Listed below are the minimum optical phonon frequency, elastic constant C11 and bulk modulus of 7 crystals of space group I4mm that contain silicon. The values were calculated with MACE at the MACE-MPA-0 level. Mean atomic masses were obtained from the formulae rather than from the calculations.

| crystal | min. optical phonon at Γ (cm⁻¹) | mean atomic mass (u) | C11 (GPa) | bulk modulus (GPa) |
|---|---|---|---|---|
| Ta2NbSiC2 | 72.6 | 84.49 | 366.90 | 209.82 |
| NiPt3Si4 | 66.8 | 94.53 | 277.96 | 195.12 |
| CoNiMoSi6 | 107.2 | 42.45 | 189.47 | 161.90 |
| CoPdRuSi6 | 86.5 | 48.33 | 186.88 | 159.48 |
| CoPtRuSi6 | 77.6 | 58.18 | 186.14 | 155.63 |
| ScNiPtSi2 | 113.3 | 70.98 | 160.08 | 136.04 |
| BaGaNi2Si | 44.5 | 70.50 | 101.33 | 47.65 |

The order of the crystals with respect to bulk modulus is reproduced exactly by their order with respect to elastic constant C11. The upper end of the bulk modulus range is occupied by Ta2NbSiC2 (209.82 GPa) and the lower end by BaGaNi2Si (47.65 GPa).